## Crystals of three elements: minimum optical phonon frequency and volume per atom

The following table contains calculated values of minimum optical phonon frequency and volume per atom for 15 crystals of three elements. The calculations were carried out in SevenNet with SevenNet-0+D3(BJ).

```json
[
  {"crystal": "Hf3SeS5 (Cm)", "min. optical phonon at Γ (cm⁻¹)": 51.00, "volume per atom (Å³)": 21.8},
  {"crystal": "Zn2NCl (P3m1)", "min. optical phonon at Γ (cm⁻¹)": 58.35, "volume per atom (Å³)": 17.1},
  {"crystal": "ZrSi5N8 (F-43m)", "min. optical phonon at Γ (cm⁻¹)": 204.13, "volume per atom (Å³)": 9.3},
  {"crystal": "Al4BiSb3 (P-4m2)", "min. optical phonon at Γ (cm⁻¹)": 45.23, "volume per atom (Å³)": 29.9},
  {"crystal": "SnSiO4 (R-3m)", "min. optical phonon at Γ (cm⁻¹)": -255.24, "volume per atom (Å³)": 22.3},
  {"crystal": "SnSiO4 (P-6m2)", "min. optical phonon at Γ (cm⁻¹)": -114.29, "volume per atom (Å³)": 22.7},
  {"crystal": "Sc3Al2N5 (C2/m)", "min. optical phonon at Γ (cm⁻¹)": 82.89, "volume per atom (Å³)": 10.2},
  {"crystal": "AlGaS3 (Cm)", "min. optical phonon at Γ (cm⁻¹)": 72.96, "volume per atom (Å³)": 18.8},
  {"crystal": "Sr2OF2 (Cmmm)", "min. optical phonon at Γ (cm⁻¹)": -62.99, "volume per atom (Å³)": 17.2},
  {"crystal": "RbKS (P4/nmm)", "min. optical phonon at Γ (cm⁻¹)": 51.08, "volume per atom (Å³)": 33.0},
  {"crystal": "Ti3InN (Pm-3m)", "min. optical phonon at Γ (cm⁻¹)": 154.09, "volume per atom (Å³)": 14.3},
  {"crystal": "MgSnN2 (R3m)", "min. optical phonon at Γ (cm⁻¹)": 130.52, "volume per atom (Å³)": 14.1},
  {"crystal": "TaNbN2 (Imm2)", "min. optical phonon at Γ (cm⁻¹)": 137.44, "volume per atom (Å³)": 10.8},
  {"crystal": "Cd2SeS (R3m)", "min. optical phonon at Γ (cm⁻¹)": 29.48, "volume per atom (Å³)": 27.0},
  {"crystal": "MgZnO2 (Pmn2_1)", "min. optical phonon at Γ (cm⁻¹)": 111.53, "volume per atom (Å³)": 12.0}
]
```

For RbKS, the volume per atom is largest in the table, at 33.0 Å³. For ZrSi5N8, it is smallest, at 9.3 Å³. When the crystals are compared in pairs, the one with the higher minimum optical phonon frequency usually has the smaller volume per atom. Not all crystals follow the trend, as RbKS and SnSiO4 (R-3m) show. The minimum optical phonon frequency is higher for RbKS (51.08 cm⁻¹ versus −255.24 cm⁻¹), but the volume per atom of RbKS, 33.0 Å³, is larger than that of SnSiO4 (R-3m), 22.3 Å³. A second case of this kind is given by Ti3InN and Sc3Al2N5. The minimum optical phonon frequency is 154.09 cm⁻¹ for Ti3InN and 82.89 cm⁻¹ for Sc3Al2N5, so it is higher for Ti3InN. The volume per atom, however, is 14.3 Å³ for Ti3InN and 10.2 Å³ for Sc3Al2N5, which means that it is larger for Ti3InN. A mean volume per atom of 12.6 Å³ is found for the 6 crystals that contain nitrogen, and one of 22.7 Å³ for all the others.

In the table of phonon frequencies, a negative value is used to stand for an imaginary frequency. Such a frequency indicates that the structure is not stable in this form.